### Computed ionisation energy, electron affinity and band gap of films that contain oxygen

We calculated the ionisation energy, electron affinity and band gap of 16 films that contain oxygen with SCAN. The calculations were run in VASP, and the results are collected in the table below. The crystal structures were relaxed beforehand with PBEsol, a different method from the one used for the values here.

| crystal | crystal structure | film | ionisation energy (eV) | electron affinity (eV) | band gap (eV) |
|---|---|---|---|---|---|
| GaPO4(100) | I-4 | 4.9 Å | 8.595 | 5.093 | 3.503 |
| SiO2(100) | P4_12_12 | 7.5 Å | 8.464 | 2.159 | 6.306 |
| HfTiO4(110) | I4_1md | 9.4 Å | 7.997 | 4.649 | 3.348 |
| BeO(11-20) | wurtzite | 13.5 Å | 7.741 | 0.908 | 6.833 |
| SnO2(0001) | P3_221 | 8.3 Å | 7.734 | 5.566 | 2.168 |
| GeO2(001) | rutile | 8.7 Å | 7.447 | 6.380 | 1.066 |
| Al2O3(100) | C2/m | 11.5 Å | 7.289 | 2.142 | 5.148 |
| TiO2(001) | Pnma | 13.5 Å | 6.913 | 3.880 | 3.032 |
| ZrO2(001) | I4_1/amd | 13.3 Å | 6.181 | 2.538 | 3.643 |
| La3Ga3Se2O7(100) | – | 8 Å, Se at the surface | 6.171 | 4.690 | 1.481 |
| AlIn2Cu3O6(100) | C2/m | 21.1 Å | 5.931 | 5.487 | 0.444 |
| Ta2O5(010) | Cmmm | 13.0 Å | 5.901 | 4.640 | 1.262 |
| MnWO4(001) | P2/c | 10.0 Å | 5.749 | 4.289 | 1.460 |
| Pt3S2O(101) | – | 9 Å, O at the surface | 5.402 | 4.923 | 0.479 |
| TaAlTeO3(001) | – | 10 Å, Te at the surface | 4.563 | 4.331 | 0.232 |
| ScAl3O6(0001) | – | 9 Å, Sc at the surface | 3.031 | 0.784 | 2.247 |

The highest ionisation energy in the table belongs to GaPO4(100) (8.595 eV). The lowest ionisation energy belongs to ScAl3O6(0001) (3.031 eV). As a rule, crystals with a larger band gap also have a higher ionisation energy, though the tendency is not strict.

ScAl3O6(0001) and GeO2(001) show an exception. The band gap is larger for ScAl3O6(0001) (2.247 eV, against 1.066 eV for GeO2(001)), yet the ionisation energy of ScAl3O6(0001) is lower: 3.031 eV against 7.447 eV. For the 4 crystals that contain aluminium, the mean ionisation energy comes to 5.204 eV. The remaining crystals give a mean of 7.025 eV.